The following elastic constant C44 and elastic constant C11 values were obtained from VASP calculations with PBE. The set comprised 8 crystals of space group P4/mmm. The mean atomic mass was not a result of the calculations. It followed from the chemical formula.

| crystal | mean atomic mass (u) | C44 (GPa) | C11 (GPa) |
|---|---|---|---|
| ZrTiC2 | 41 | 157 | 442.56 |
| TaMoC2 | 75 | 150 | 568.91 |
| AuPd | 152 | 64 | 204.54 |
| La2PN | 81 | 45 | 155.00 |
| AuPt | 196 | 40 | 261.00 |
| CaTiSeO2 | 40 | 33 | 278.98 |
| Mg2CdBiCl3 | 68 | 17 | 72.58 |
| SnPb3Te4 | 156 | 15 | 71.26 |

The highest elastic constant C44 in the table belonged to ZrTiC2, at 157 GPa, and the lowest to SnPb3Te4, at 15 GPa. A higher elastic constant C11 mostly went together with a higher elastic constant C44. CaTiSeO2 and AuPd went against this trend. CaTiSeO2 had the higher elastic constant C11 of the two (278.98 GPa against 204.54 GPa), yet its elastic constant C44 was lower: 33 GPa against 64 GPa.